**Results for copper-doped crystals: substitution energy and gap between filled and empty levels**

This table covers 9 copper-doped crystals. For each of them it gives the substitution energy and gap between filled and empty levels. The values come from r2SCAN calculations run in VASP.

| crystal | crystal structure | defect | substitution energy (eV) | gap between filled and empty levels (eV) |
|---|---|---|---|---|
| MgTa2O6 | P4_2/mnm | Cu-doped, cell of 36 atoms | 5.36 | 0.816 |
| MgZnO2 | Pm | Cu-doped, cell of 24 atoms | 5.05 | 0.579 |
| CdHg4Te5 | I-4m2 | Cu-doped, cell of 30 atoms | 0.50 | 0.000 |
| Rb2MnS2 | Ibam | Cu-doped, cell of 30 atoms | 1.87 | 0.099 |
| MgZn5O6 | Cm | Cu-doped, cell of 36 atoms | 2.60 | 0.467 |
| Mg3Zn2CdO6 | P31m | Cu-doped, cell of 36 atoms | 2.72 | 0.000 |
| Al2O3 | R-3c | Cu-doped, cell of 40 atoms | 7.27 | 1.563 |
| MgHgTeSe | R3m | Cu-doped, cell of 28 atoms | 0.84 | 0.000 |
| ZnSnAs2 | I-42d | Cu-doped, cell of 32 atoms | 0.97 | 0.000 |

The table shows a tendency. A higher substitution energy usually comes with a larger gap between filled and empty levels. Cu-doped Mg3Zn2CdO6 and Cu-doped Rb2MnS2 go against this tendency. Cu-doped Mg3Zn2CdO6 has the higher substitution energy, 2.72 eV against 1.87 eV. Yet its gap between filled and empty levels is smaller, 0.000 eV against 0.099 eV. Split the table into the 5 crystals that contain oxygen and the others. The mean gap between filled and empty levels is 0.685 eV in the first group. It is 0.025 eV in the second.

Defect charge: neutral. Reference for exchanged atoms: the pure elements.